**Calculated outward shift of the neighbours and defect formation energy for point defects in crystals that contain oxygen**

Listed here are 9 point defects in crystals that contain oxygen with their outward shift of the neighbours and defect formation energy. These are calculated values, obtained with MACE-MPA-0 in MACE, not measurements.

```
crystal   crystal structure                                                    defect  mean outward shift of neighbours (Å)  defect formation energy (eV)
ZrP2H2O6                  –                        H vacancy, sheet, cell of 32 atoms                                -0.074                         1.755
SiGe3O8                Immm         Si-on-Ge antisite (site 2 of 2), cell of 36 atoms                                -0.076                        -2.837
MgZn4O5                 I-4                       Mg-on-Zn antisite, cell of 30 atoms                                -0.019                        -2.386
HfNb3O8                R-3m                Nb vacancy (site 2 of 2), cell of 35 atoms                                 0.229                         0.246
La5YO9                   Cm                 O vacancy (site 5 of 9), cell of 29 atoms                                 0.095                         6.141
Zn3TeO6                  R3                Zn vacancy (site 3 of 3), cell of 39 atoms                                 0.152                         4.276
GaInCuO4                R3m                O vacancy (next to 1 Ga), cell of 27 atoms                                 0.430                         3.051
Ge3SnO8                Cmmm         Sn-on-Ge antisite (site 1 of 2), cell of 24 atoms                                 0.105                         0.203
Si3SnO8                Cmmm  O vacancy (next to 1 O, 2 Si and 1 Sn), cell of 23 atoms                                -0.232                         4.037
```

The defect formation energy ranges from -2.837 eV for the Si-on-Ge antisite in SiGe3O8 to 6.141 eV for the O vacancy in La5YO9. In this table the defect formation energy and the outward shift of the neighbours show no clear relation to each other.

These energies describe neutral defects, where atoms are exchanged with the pure elements.